Table of formation energy and volume per atom for crystals that contain silicon

For 18 crystals that contain silicon I computed the formation energy and volume per atom using PBEsol as implemented in VASP 6.6.1. The values are collected below.

```
crystal             formation energy (eV/atom)  volume per atom (Å³)
Ti2WSiO8 (Pm)                           -2.725                   9.9
MgZnSi2O6 (R3)                          -2.580                   8.9
Zr2SiPbO8 (I-4m2)                       -2.578                  12.4
Si3Bi4O12 (I-43d)                       -2.108                  14.3
Pd2Pt4Si2Ge (Immm)                      -0.640                  15.6
VCo2PtSi2 (P2_1/m)                      -0.624                  12.0
Nb2MoSi5Ge (Cm)                         -0.524                  14.3
WMo2Si6 (C222)                          -0.513                  13.3
La2HgSi2Pb (Imm2)                       -0.475                  25.2
Pd2SiGe (P4/mmm)                        -0.360                  14.8
LiNi2Si (P6_3/mmc)                      -0.351                  11.9
ZrWSi2 (Pmmm)                           -0.219                  15.8
NbAlSiC (P-3m1)                         -0.059                  13.4
Si4Ge5Sn (R3m)                           0.055                  22.6
SiGe5Sn4 (R3m)                           0.096                  27.1
Si5Ge6Pb (P3m1)                          0.120                  22.6
AlAgSi (P4/nmm)                          0.146                  16.8
FeSi (P6_3/mmc)                          0.215                  14.9
```

- Crystals with a larger volume per atom mostly have a higher formation energy as well, though not without exceptions.
- Pd2Pt4Si2Ge does not fit this: its volume per atom is larger than that of LiNi2Si (15.6 Å³ against 11.9 Å³), yet its formation energy is lower (-0.640 eV/atom against -0.351 eV/atom).
- FeSi has the highest formation energy in the table, 0.215 eV/atom, and Ti2WSiO8 the lowest, -2.725 eV/atom.
- Averaged over the 4 crystals that contain oxygen, the formation energy is -2.498 eV/atom. For the rest it is -0.224 eV/atom.